All values in the table were calculated with PBEsol in VASP and give the maximum shift of a host atom and density of states near the Fermi level of 8 carbon interstitials.

```
crystal	crystal structure	defect	max. shift of a host atom (Å)	DOS within 0.4 eV of the Fermi level (states/eV per atom)
Co2NiPt	P4/mmm	C interstitial, cell of 33 atoms	0.08	1.17
AlNi3	Cu3Au type	C interstitial, cell of 33 atoms	0.07	0.88
RuO2	P4_2/mnm	C interstitial, cell of 25 atoms	1.28	0.57
Os	hcp	C interstitial, cell of 37 atoms	0.11	0.55
Nb2SnC	P6_3/mmc	C interstitial, cell of 33 atoms	0.21	0.50
HfTi3Be4Si4	P2/m	C interstitial, cell of 25 atoms	0.39	0.28
TaN	WC type	C interstitial, −1% biaxial strain in the (0001) plane, cell of 37 atoms	0.74	0.13
Si4Ge3Sn2C3	Pmm2	C interstitial, cell of 25 atoms	1.38	0.07
```

The C interstitial in Co2NiPt has the highest density of states near the Fermi level in the table (1.17 states/eV per atom), and the C interstitial in Si4Ge3Sn2C3 has the lowest density of states near the Fermi level (0.07 states/eV per atom). The crystals with a larger maximum shift of a host atom mostly have a lower density of states near the Fermi level. One exception is the C interstitial in RuO2, whose maximum shift of a host atom (1.28 Å) is larger than that of the C interstitial in Nb2SnC (0.21 Å) while its density of states near the Fermi level (0.57 states/eV per atom) is higher than that of the C interstitial in Nb2SnC (0.50 states/eV per atom).